**Crystals that contain gold: density of states near the Fermi level, formation energy and mean nearest-neighbour distance from calculation**

For 11 crystals that contain gold, the density of states near the Fermi level, formation energy and mean nearest-neighbour distance were computed with r2SCAN in the unnamed code, and the results appear in the table.

```
crystal,DOS within 0.2 eV of the Fermi level (states/eV per atom),formation energy (eV/atom),mean nearest-neighbour distance (Å)
Th2Au (I4/mcm),1.1,-0.470,3.1312
Th2Au3Pd (P-6m2),0.7,-0.779,2.8916
Th2Au3Pt (P-6m2),0.7,-0.867,2.8847
TiAu7Pt (Imm2),0.6,-0.141,2.7569
CuAuO2 (R-3m),0.5,-0.046,1.8906
InAu4Sn2Sb (I4/mmm),0.4,-0.104,2.8203
InCu4Au (F-43m),0.4,-0.030,2.6002
InAu2Pd (P3m1),0.3,-0.135,2.7721
AgAuSn (R3m),0.3,0.079,2.8455
Ag2Au (R-3m),0.3,-0.041,2.8845
CdAu5 (F-43m),0.2,0.006,2.8879
```

- The formation energy and the density of states near the Fermi level tended to move in opposite directions in this table.
- The tendency did not hold for InCu4Au and InAu2Pd. Although InCu4Au had the higher formation energy, -0.030 eV/atom against -0.135 eV/atom, its density of states near the Fermi level was higher (0.4 states/eV per atom against 0.3 states/eV per atom).
- The formation energy ranged from -0.867 eV/atom for Th2Au3Pt to 0.079 eV/atom for AgAuSn.
- The mean formation energy was -0.705 eV/atom for the 3 crystals that contain thorium and -0.051 eV/atom for the remainder.